Lattice parameter a and Fermi velocity for a set of crystals with the Heusler structure

The lattice parameter a and Fermi velocity of 7 crystals with the Heusler structure are given in the table below. None of these values is measured: each was calculated with optB88-vdW in CP2K 2026.2.

\begin{tabular}{lrr}
\hline
crystal & a (Å) & mean Fermi velocity (×10⁵ m/s) \\
\hline
YPt2Sn & 6.8676 & 7.56 \\
Al2RhRu & 6.0077 & 8.07 \\
Sc2AgAu & 6.8000 & 3.76 \\
Al2CoRu & 5.8720 & 4.85 \\
Mg2AgAu & 6.6376 & 13.38 \\
AlRu2W & 6.1375 & 2.42 \\
CaCdPt2 & 6.7570 & 6.61 \\
\hline
\end{tabular}

The Fermi velocity ranges from 2.42 ×10⁵ m/s for AlRu2W up to 13.38 ×10⁵ m/s for Mg2AgAu. No clear trend links the lattice parameter a to the Fermi velocity in this set of results.